The table contains 6 films with (11-20) faces together with their work function, band gap, surface energy and maximum atomic spin moment, which were calculated with PBE in VASP 6.6.1.

| crystal | crystal structure | film | work function (eV) | band gap (eV) | surface energy (J/m²) | max. spin moment of an atom (μB) |
|---|---|---|---|---|---|---|
| CaEu(11-20) | WC type | 9.7 Å | 2.684 | 0.00 | 0.52 | 6.752 |
| EuGe2(11-20) | P6/mmm | 4.4 Å | 3.846 | 0.00 | 0.68 | 6.552 |
| CoAg(11-20) | R-3m | 4.1 Å | 4.347 | 0.00 | 1.17 | 1.932 |
| TiAlO3(11-20) | R-3 | 7.4 Å | 3.650 | 0.00 | 1.36 | 0.975 |
| FePd(11-20) | WC type | 6.8 Å | 4.394 | 0.00 | 1.57 | 3.086 |
| TiNbN2(11-20) | P-6m2 | 7.3 Å | 3.974 | 0.00 | 2.49 | 0.226 |

When the crystals were compared, those with a higher surface energy mostly had a smaller maximum atomic spin moment. An exception to this was FePd(11-20): its surface energy (1.57 J/m²) was higher than that of CoAg(11-20) (1.17 J/m²), but its maximum atomic spin moment (3.086 μB) was larger than that of CoAg(11-20) (1.932 μB). The highest surface energy in the table was found for TiNbN2(11-20), at 2.49 J/m², while the lowest surface energy was that of CaEu(11-20), at 0.52 J/m².